### The volume per atom, density and formation energy of crystals that contain silicon

We calculated the volume per atom, density and formation energy of 8 crystals that contain silicon. The calculations used PBEsol and were run in the unnamed code. The calculations do not give the mean atomic mass. It is derived from the formula of each crystal.

```
crystal     structure  mean atomic mass (u)  volume per atom (Å³)  density (g/cm³)  formation energy (eV/atom)
W3Si         P4_2/nbc                144.90                  14.8             16.2                      -0.093
Pt2Si            Pnma                139.41                  14.5             16.0                      -0.661
ZrTa5Si3C3         Cm                 93.02                  14.0             11.0                      -0.495
Ta3WSi4Ge4         Cm                 94.13                  14.9             10.5                      -0.353
Ni2Si           P-62m                 48.49                  10.7              7.5                      -0.619
ZnCuSi2O6          Cm                 28.11                   9.7              4.8                      -1.851
MgZn3Si4N8         P1                 27.80                  10.4              4.5                      -0.995
Si2GeC          P-4m2                 35.20                  14.9              3.9                       0.278
```

Crystals with a higher formation energy mostly have a larger volume per atom as well. An exception to the trend: W3Si has a higher formation energy than Ta3WSi4Ge4 (-0.093 eV/atom against -0.353 eV/atom), but a smaller volume per atom (14.8 Å³ against 14.9 Å³).